## Point defects in crystals that contain aluminium: density of states near the Fermi level and defect formation energy

The table below holds calculated values of density of states near the Fermi level and defect formation energy for 10 point defects in crystals that contain aluminium. All of them come from PBE runs in CP2K.

| crystal | crystal structure | defect | DOS within 0.4 eV of the Fermi level (states/eV per atom) | defect formation energy (eV) |
|---|---|---|---|---|
| AlRhRu | I4mm | Rh vacancy, cell of 26 atoms | 1.180 | 1.752 |
| TiAl3Ni2 | P-3m1 | Ni vacancy, cell of 23 atoms | 0.763 | 1.453 |
| ScAl2 | cubic Laves | Al vacancy, cell of 23 atoms | 0.699 | 1.132 |
| CaAl2 | cubic Laves | Al-on-Ca antisite, cell of 24 atoms | 0.504 | 0.627 |
| Ti2TaAl8Ru | Amm2 | Ta-on-Ti antisite (site 2 of 2), cell of 36 atoms | 0.500 | 0.639 |
| Hf5Al2C3 | R-3m | Al vacancy, cell of 29 atoms | 0.371 | 3.030 |
| Hf4Al2CN | P-3m1 | C-on-N antisite, cell of 32 atoms | 0.325 | 1.247 |
| Al3NiCuIr | P4mm | Al-on-Ni antisite, cell of 24 atoms | 0.322 | 2.289 |
| Al2Cu | CdI2 type | Cu vacancy, cell of 26 atoms | 0.290 | 0.838 |
| AlInTe2 | R-3m | Al-on-Te antisite, cell of 28 atoms | 0.246 | 1.788 |

The defect formation energy and the density of states near the Fermi level show no clear relation in this table. We treat the defects as neutral and take the pure elements as the source and sink of exchanged atoms.